# Distance to the site's neighbours and change in volume per atom in a set of point defects in crystals that contain barium

For 16 point defects in crystals that contain barium, I calculated distance to the site's neighbours and change in volume per atom with PBEsol in Quantum ESPRESSO 7.5, and the table collects them.

```
crystal    crystal structure                      defect  mean distance to neighbours (Å)  change in volume (%)
Ba2TaSnO6             P4/mmm                     16.7% H                            2.124                 1.411
BaCd11              I4_1/amd  In-doped, cell of 24 atoms                            3.201                 0.781
Ba2ZrSnO6             P4/mmm  In-doped, cell of 40 atoms                            2.135                 0.588
BaZrO3      cubic perovskite                     8.33% N                            2.124                 0.835
BaPS3                 P2_1/c                    12.5% Ge                            2.251                 0.944
BaLaCuBO5               P4bm  In-doped, cell of 36 atoms                            2.069                 2.847
BaO2                  I4/mmm                       25% F                            2.135                 3.815
BaPd2            cubic Laves  Ag-doped, cell of 24 atoms                            2.806                 0.836
BaPd2As2              I4/mmm  Cs-doped, cell of 25 atoms                            3.661                 6.233
BaZnAsF               P4/nmm                     12.5% O                            2.480                 0.988
Ba2YCu3O6             P4/mmm                     8.33% C                            1.589                 1.353
BaFe2AsP                I4mm   K-doped, cell of 25 atoms                            3.603                -0.238
Ba2LaRuO6                R-3                      25% Ir                            1.958                 0.129
Ba2HF3                   R3m   O-doped, cell of 24 atoms                            2.648                -0.108
BaCu2S2               I4/mmm  La-doped, cell of 25 atoms                            3.123                -2.593
BaFe2As2              I4/mmm   P-doped, cell of 25 atoms                            2.170                -0.943
```

No clear trend links distance to the site's neighbours to change in volume per atom in this set.